# Films that contain niobium and their calculated density of states near the Fermi level and work function

WC calculations with SIESTA 5.4.2 were performed for 13 films that contain niobium, and the resulting density of states near the Fermi level and work function are given in the table. The crystal structures had been relaxed beforehand with r2SCAN.

```
crystal        crystal structure    film  DOS within 0.2 eV of the Fermi level (states/eV per atom)  work function (eV)
NbN(10-10)             NiAs type   7.5 Å                                                       0.47                 3.9
Nb8Ru(101)                I4/mmm  12.3 Å                                                       0.95                 3.2
NbW8(100)                 I4/mmm  19.0 Å                                                       0.59                 3.8
NbVO4(110)                I4_1md   9.4 Å                                                       0.42                 5.1
Nb2Cr2CN(110)               P4mm   8.6 Å                                                       0.62                 4.0
ZrTiNbN3(010)               Imm2   8.8 Å                                                       0.46                 2.6
Nb2AsP(010)                 Imm2  15.3 Å                                                       0.44                 4.4
TaNbC2(11-20)               R-3m   4.7 Å                                                       0.57                 3.9
NbWGe4(110)                 C2/m  12.4 Å                                                       0.48                 4.7
TiNbAl6(010)                C2/m   9.5 Å                                                       0.60                 4.1
NbMo(110)              CsCl type   9.0 Å                                                       0.87                 4.1
TaNb2Al9(001)               Immm   5.7 Å                                                       0.67                 4.2
HfTaNbC3(010)               Imm2  11.2 Å                                                       0.41                 3.4
```

The work functions are not ordered in any evident manner by the densities of states near the Fermi level. Among the crystals listed, Nb8Ru(101) exhibits the highest density of states near the Fermi level, at 0.95 states/eV per atom, while HfTaNbC3(010) exhibits the lowest, at 0.41 states/eV per atom.